### Point defects in crystals that contain molybdenum and their defect formation energy, outward shift of the neighbours and maximum shift of a host atom

The table we put together listed the defect formation energy, outward shift of the neighbours and maximum shift of a host atom of 7 point defects in crystals that contain molybdenum, all calculated with PET-OMat-S+D3(BJ) in UPET 0.3.1.

| crystal | crystal structure | defect | defect formation energy (eV) | mean outward shift of neighbours (Å) | max. shift of a host atom (Å) |
|---|---|---|---|---|---|
| Mo2TeSe3 | Pmm2 | Te vacancy, cell of 23 atoms | 2.79 | −0.063 | 0.09 |
| Mo2Te2SeS | P3m1 | Se-on-Te antisite (site 1 of 2), cell of 24 atoms | −0.71 | −0.026 | 0.03 |
| Mo4Te3S5 | P3m1 | S vacancy (site 4 of 5), cell of 35 atoms | 3.51 | 0.065 | 0.22 |
| WMoSe3S | P3m1 | W vacancy, −2% biaxial strain in the (0001) plane, cell of 23 atoms | 5.01 | −0.043 | 0.17 |
| WMoSe4 | P-6m2 | Se-on-Mo antisite, cell of 24 atoms | 4.55 | 0.122 | 0.18 |
| Mo4Se7S | P3m1 | Mo vacancy (site 1 of 4), cell of 35 atoms | 5.21 | −0.018 | 0.19 |
| W2Mo2TeS7 | P3m1 | Mo-on-W antisite (next to 6 S), cell of 36 atoms | −0.17 | −0.004 | 0.01 |

The largest maximum shift of a host atom in the table belonged to the S vacancy in Mo4Te3S5 (0.22 Å), and the smallest maximum shift of a host atom belonged to the Mo-on-W antisite in W2Mo2TeS7 (0.01 Å). On the whole, maximum shift of a host atom and defect formation energy moved together here. Where the maximum shift of a host atom was larger, the defect formation energy was mostly higher. An exception we marked was the S vacancy in Mo4Te3S5. Its maximum shift of a host atom of 0.22 Å was larger than the 0.17 Å of the W vacancy in WMoSe3S, but its defect formation energy of 3.51 eV came out lower than the 5.01 eV of the W vacancy in WMoSe3S. Among the 4 crystals that contain tellurium, the average maximum shift of a host atom was 0.09 Å, against 0.18 Å among all the others. Each defect was neutral, and its energy counted atoms as exchanged with the pure elements.